Calculated values of substitution energy and distance to the site's neighbours for point defects in crystals that contain selenium

Calculations with PET-OMat-S+D3(BJ) in UPET were made for 6 point defects in crystals that contain selenium, and the substitution energy and distance to the site's neighbours obtained from them are listed below.

```
crystal,crystal structure,defect,substitution energy (eV),mean distance to neighbours (Å)
Mo2Se3S,P3m1,"I-doped, cell of 24 atoms",0.97,2.72
MoSe2,P6_3/mmc,"Sb-doped, cell of 24 atoms",4.43,2.72
Mg2TeSe,P-4m2,"I-doped, cell of 32 atoms",0.31,2.92
Ga3InSe3S,P3m1,"P-doped, cell of 32 atoms",1.35,2.34
GaSe,P6_3/mmc,"Ni-doped, cell of 32 atoms",1.86,2.33
GaIn3Se3S,P3m1,"I-doped, cell of 32 atoms",0.47,2.94
```

The distance to the site's neighbours ranged from 2.33 Å for Ni-doped GaSe to 2.94 Å for I-doped GaIn3Se3S. The substitution energy and the distance to the site's neighbours largely ran against each other: a higher substitution energy usually came with a smaller distance to the site's neighbours. One exception was Sb-doped MoSe2: its substitution energy was higher than that of P-doped Ga3InSe3S (4.43 eV against 1.35 eV), yet its distance to the site's neighbours, 2.72 Å, was larger than the 2.34 Å of P-doped Ga3InSe3S. Averaged over the 3 crystals that contain gallium, the distance to the site's neighbours came to 2.54 Å, against 2.79 Å for the remaining crystals. All defects were treated as neutral. Their energies were given for atoms exchanged with the pure elements.